### A table of band gaps for crystals that contain iron

I calculated the band gaps of 13 crystals that contain iron with PBE0. The program used was VASP. The results are collected in the table. The atomic positions and cells were relaxed with PBEsol beforehand. The mean atomic mass follows from the formula alone. No calculation was needed for it.

| crystal | band gap (eV) | mean atomic mass (u) |
|---|---|---|
| FeCu2SnS4 (Fmm2) | 1.9 | 54 |
| TaFeSb (half-Heusler) | 2.3 | 120 |
| TiFe2PbO6 (R3) | 3.2 | 46 |
| FeS2 (Pnnm) | 2.8 | 40 |
| ScFeBi2O6 (R3) | 4.1 | 61 |
| BaMgFeH6 (F-43m) | 4.1 | 25 |
| FePdAs2Se2 (P2_1) | 1.6 | 78 |
| NbFeSb (half-Heusler) | 2.0 | 90 |
| FeSe2 (Pnnm) | 2.2 | 71 |
| MgFePbH6 (F-43m) | 3.2 | 33 |
| FeF2 (P4_2/mnm) | 4.5 | 31 |
| SrMgFeH6 (F-43m) | 4.5 | 19 |
| FePO4 (P3_121) | 4.8 | 25 |

FePO4 has a band gap of 4.8 eV. This is the largest band gap in the table. FePdAs2Se2 has the smallest band gap, at 1.6 eV. The band gap and the mean atomic mass seem to move in opposite directions. There may be exceptions to this. One exception can be seen when TaFeSb is compared with FeCu2SnS4. TaFeSb has the larger band gap, 2.3 eV against 1.9 eV. But its mean atomic mass is higher, 120 u against 54 u. ScFeBi2O6 and FeS2 also do not follow the tendency. Of the two, ScFeBi2O6 has the larger band gap, 4.1 eV compared with 2.8 eV. Its mean atomic mass, however, is higher. It is 61 u for ScFeBi2O6 and 40 u for FeS2. I split the table into two groups. The 3 crystals that contain oxygen have a mean band gap of 4.0 eV. For the rest, the mean is 2.9 eV.